## Results for crystals of space group R3m that contain phosphorus: density and formation energy

For 11 crystals of space group R3m that contain phosphorus, the density and formation energy come from calculations with PBEsol in Quantum ESPRESSO. The table collects them.

| crystal | density (g/cm³) | formation energy (eV/atom) |
|---|---|---|
| Al5As3P2 | 3.2 | -0.4858 |
| AlGa3P3N | 4.1 | -0.3869 |
| Ga3In2P5 | 4.4 | -0.2939 |
| GaIn3P4 | 4.6 | -0.2268 |
| B12AsP | 3.1 | -0.2237 |
| Ga2In5As6P | 5.4 | -0.2097 |
| Ga7Sb3P4 | 4.9 | -0.2061 |
| In5SbP4 | 5.0 | -0.1398 |
| GaTlAsP | 6.3 | -0.0515 |
| In4AsP2N | 5.4 | -0.0201 |
| InTlP2 | 6.0 | 0.0055 |

The density and the formation energy tend to rise together. A higher density usually comes with a higher formation energy. An exception to the trend: AlGa3P3N has a higher density than B12AsP (4.1 g/cm³ against 3.1 g/cm³), but a lower formation energy (-0.3869 eV/atom against -0.2237 eV/atom). Of all crystals in the table, GaTlAsP has the highest density and B12AsP the lowest.